Surface energy and mean nearest-neighbour distance across films that contain calcium

The table below lists 7 films that contain calcium with their surface energy and mean nearest-neighbour distance, all of them calculated with PET-OMAD-S in UPET.

```
crystal,crystal structure,film,surface energy (J/m²),mean nearest-neighbour distance (Å)
CaPbS2(11-20),R-3m,8.1 Å,0.61,2.7194
CaMg2Bi2(11-20),P-3m1,9.6 Å,0.57,2.9470
CaRu4Sn6(001),I-42m,4.9 Å,1.40,2.7183
CaAl2Si2(11-20),P-3m1,6.2 Å,1.01,2.5732
CaPd2As2(100),I4/mmm,8.6 Å,0.81,2.5755
CaZn2As2(10-11),P-3m1,6.4 Å,0.84,2.5094
CaZnCd(010),Ima2,8.0 Å,0.81,2.7825
```

If you run down the column, CaRu4Sn6(001) has the highest surface energy at 1.40 J/m², and CaMg2Bi2(11-20) has the lowest at 0.57 J/m². On the whole, the higher the surface energy, the smaller the mean nearest-neighbour distance, as a rule rather than without fail. Compare CaRu4Sn6(001) with CaZn2As2(10-11). The surface energy is higher for CaRu4Sn6(001) (1.40 J/m² against 0.84 J/m²), but the mean nearest-neighbour distance of CaRu4Sn6(001) is larger (2.7183 Å against 2.5094 Å).